### Calculated net spin moments per atom for crystals of three elements

For 11 crystals of three elements, net spin moments per atom were calculated with r2SCAN+rVV10, using VASP. The table gives the results. Before these calculations, all structures had been relaxed with rev-vdW-DF2. Unlike the other columns, the mean atomic mass needs no calculation. The formula fixes it.

| crystal | net moment per atom (μB) | mean atomic mass (u) |
|---|---|---|
| CdFeO2 (P4/mmm) | 0.95 | 50 |
| TiFeCl6 (R3) | 0.50 | 40 |
| NbMnI6 (P-31m) | 0.50 | 114 |
| TaCrTe4 (Pmn2_1) | 0.49 | 124 |
| Ni3GeO4 (Cm) | 0.48 | 39 |
| VPtTe4 (P2/m) | 0.29 | 126 |
| TiBiO3 (P4mm) | 0.15 | 61 |
| ReSnS4 (P3m1) | 0.15 | 72 |
| VMo3S8 (P-6m2) | 0.08 | 50 |
| MnSbO3 (P4mm) | 0.00 | 45 |
| CuSn3O4 (Fmm2) | 0.00 | 60 |

Across these crystals, net spin moment per atom does not follow mean atomic mass in any clear way.